# Surface energy and band gap of films with (11-20) faces

The table lists surface energy and band gap for 7 films with (11-20) faces, all calculated at the r2SCAN level with VASP.

```
crystal             crystal structure    film  surface energy (J/m²)  band gap (eV)
ScGa3C3(11-20)                  P-6m2   6.9 Å                   0.15            0.5
Ta2AlC(11-20)                P6_3/mmc   7.7 Å                   2.96            0.0
ZnBe6Ni(11-20)                   R-3m   9.2 Å                   1.78            0.0
MgZnSe2(11-20)                   P3m1   6.2 Å                   0.45            3.0
MgTe(11-20)                  wurtzite  11.5 Å                   0.36            3.3
RuO3(11-20)                    P6_322   9.4 Å                   0.74            0.0
Zn2Cd3Se2S3(11-20)                R3m   8.1 Å                   0.37            2.1
```

Of all entries, Ta2AlC(11-20) has the highest surface energy (2.96 J/m²) and ScGa3C3(11-20) the lowest (0.15 J/m²). Sorting by surface energy puts the crystals roughly, but not strictly, in order of falling band gap. Not every pair fits. MgZnSe2(11-20) has 0.45 J/m² for the surface energy and ScGa3C3(11-20) has 0.15 J/m², but the band gap of MgZnSe2(11-20) (3.0 eV) is larger than that of ScGa3C3(11-20) (0.5 eV).